# Calculated values of volume per atom and lattice parameter b across crystals of space group P2 that contain oxygen

The data set covers 9 crystals of space group P2 that contain oxygen. For each of them the volume per atom and lattice parameter b were calculated in CP2K with PBEsol, and the results are listed in the table.

| crystal | volume per atom (Å³) | b (Å) |
|---|---|---|
| HfGe2SnO8 | 10.9 | 5.5762 |
| Hf2SiSnO8 | 10.9 | 5.5050 |
| Hf2SiPbO8 | 11.3 | 5.6223 |
| Sc2TaNbO8 | 11.5 | 5.6561 |
| Lu2TaNbO8 | 11.7 | 5.3566 |
| WSiGeO6 | 15.8 | 6.4279 |
| TiSiGeO6 | 16.9 | 5.9659 |
| HfSiGeO6 | 18.0 | 6.1070 |
| ZrSiGeO6 | 18.4 | 6.1512 |

The volume per atom follows no single direction through the series TiSiGeO6 16.9 Å³, ZrSiGeO6 18.4 Å³, HfSiGeO6 18.0 Å³, in which only one element changes, going down its group. A larger volume per atom mostly goes together with a larger lattice parameter b in this set, with some exceptions. One departure from this trend is Lu2TaNbO8: its volume per atom of 11.7 Å³ is larger than that of HfGe2SnO8 (10.9 Å³), yet its lattice parameter b, 5.3566 Å, is smaller than the 5.5762 Å of HfGe2SnO8. Taken together, the 5 crystals in the table that contain germanium reach a mean volume per atom of 16.0 Å³, while the others average 11.3 Å³.